For 9 crystals of space group Imm2, the band gaps were calculated with HSE06, using VASP 6.6.1, and are listed in the table. The crystal structures had been relaxed with PBEsol before these calculations. The column for mean atomic mass needs no calculation, since the formula determines it.

```
crystal	mean atomic mass (u)	band gap (eV)
LaScAl2O6	33.4	5.501
ScAlInN3	38.1	3.242
MgZn2CdGe2O8	38.6	3.071
Mg6SiGeSn	40.6	0.495
Hf2TiSiO8	46.7	3.916
Ga3P2N	47.5	1.188
Al3In2As3P2	59.7	2.084
SiGe5	65.2	0.991
In2Te3	122.5	0.868
```

In most cases, a crystal whose band gap is larger has a lower mean atomic mass. One exception is Al3In2As3P2. Its band gap of 2.084 eV is larger than the 0.495 eV of Mg6SiGeSn, but its mean atomic mass, 59.7 u, is higher than that of Mg6SiGeSn, 40.6 u. On average, the band gap is 4.163 eV for the 3 crystals that contain oxygen, and 1.478 eV for the rest. The band gap ranges from 0.495 eV for Mg6SiGeSn to 5.501 eV for LaScAl2O6.